Listed here are 21 crystals that contain cadmium together with their volume per atom, formation energy and maximum zone-centre phonon frequency without LO shift. The calculations used MACE-MPA-0+D3(BJ) as implemented in MACE 0.3.16. The column of mean atomic mass is taken from the formulas alone.

| crystal | structure | volume per atom (Å³) | formation energy (eV/atom) | mean atomic mass (u) | max. phonon at Γ, no LO shift (cm⁻¹) |
|---|---|---|---|---|---|
| ZnCdO2 | P3m1 | 14.2 | -1.320 | 52.4 | 531.13 |
| MgCdCl4 | C2/m | 23.2 | -1.689 | 46.4 | 286.10 |
| Zn2Cd4SeS5 | P3m1 | 23.8 | -0.689 | 68.3 | 320.28 |
| AlCd2AuTe4 | I-42m | 32.3 | -0.271 | 119.9 | 283.30 |
| Al2CdSiO6 | P-3m1 | 10.8 | -2.408 | 29.0 | 878.76 |
| MgZnCd2S4 | P3m1 | 23.1 | -0.914 | 55.3 | 358.12 |
| MgCd2HgTe4 | Cm | 34.7 | -0.396 | 120.0 | 238.03 |
| Cd3S3O10 | P2_1 | 13.7 | -1.491 | 37.1 | 1080.17 |
| Cd2SiGeN4 | I-4 | 12.5 | -0.407 | 47.7 | 798.75 |
| MgCd2Te2Se | Cm | 32.1 | -0.592 | 97.2 | 275.78 |
| ZnCdTeSe | R3m | 28.7 | -0.422 | 96.1 | 176.84 |
| MgZn2CdTe4 | Pm | 31.4 | -0.468 | 97.2 | 257.59 |
| Mg2CdSeS2 | Cmc2_1 | 24.5 | -1.169 | 50.7 | 337.05 |
| BeCd3Se2S2 | Cmm2 | 23.4 | -0.667 | 71.0 | 453.51 |
| CdGe2SnN4 | Cm | 13.7 | 0.024 | 54.1 | 767.34 |
| Zn3Cd2HgTe6 | P3m1 | 31.8 | -0.308 | 115.6 | 185.11 |
| CdTe | wurtzite | 35.1 | -0.358 | 120.0 | 141.69 |
| MgZn2CdSe4 | Pm | 25.1 | -0.786 | 72.9 | 281.65 |
| CdCu2SnO4 | C2/m | 14.3 | -1.168 | 52.8 | 602.66 |
| Sr3Nb2CdO9 | P-3m1 | 14.3 | -2.789 | 47.0 | 833.92 |
| Mg2Cd4SeS5 | P3m1 | 24.8 | -0.926 | 61.5 | 365.94 |

The highest formation energy in the table belongs to CdGe2SnN4, at 0.024 eV/atom, and the lowest to Sr3Nb2CdO9, at -2.789 eV/atom. Crystals with a higher mean atomic mass mostly have a higher formation energy as well. The trend does not hold for MgCd2Te2Se and CdGe2SnN4. Although the mean atomic mass of MgCd2Te2Se is higher (97.2 u versus 54.1 u), its formation energy is lower (-0.592 eV/atom versus 0.024 eV/atom). The 5 crystals that contain oxygen have a mean formation energy of -1.835 eV/atom, the others one of -0.627 eV/atom.